The table below gives the band gap and effective electron mass of 12 crystals that contain sodium, as calculated with LAK in VASP 6.6.1. Before these calculations, the structures were relaxed with r2SCAN. The mean atomic mass is not a result of the calculations but follows directly from the formula.

| crystal | structure | mean atomic mass (u) | band gap (eV) | electron mass (mₑ) |
|---|---|---|---|---|
| RbNaF2 | P4/mmm | 37 | 5.261 | 0.54 |
| NaMgBO3 | C2/c | 18 | 4.751 | 0.47 |
| Na3SeO4F | I4/mcm | 26 | 4.474 | 0.56 |
| NaHSeO4 | P2_1/c | 24 | 4.454 | 0.56 |
| Na2MgSiO4 | C222_1 | 20 | 4.411 | 0.45 |
| Na2CdSiO4 | C222_1 | 31 | 2.974 | 0.44 |
| NaCdBO3 | C2/c | 32 | 2.824 | 0.44 |
| NaFeSn2O6 | C2/c | 41 | 1.945 | 2.25 |
| NaSbO3 | Cmcm | 39 | 1.903 | 0.42 |
| NaBiO3 | C2/m | 56 | 1.598 | 0.37 |
| Na2Mg2SbP | Cm | 41 | 1.131 | 0.20 |
| NaLiSe2 | P3m1 | 47 | 1.039 | 0.38 |

Where the band gap is larger, the effective electron mass is mostly larger too. Against this tendency, NaMgBO3 has a larger band gap than NaFeSn2O6 (4.751 eV against 1.945 eV) and still a smaller effective electron mass (0.47 mₑ against 2.25 mₑ). The effective electron mass ranges from 0.20 mₑ for Na2Mg2SbP to 2.25 mₑ for NaFeSn2O6.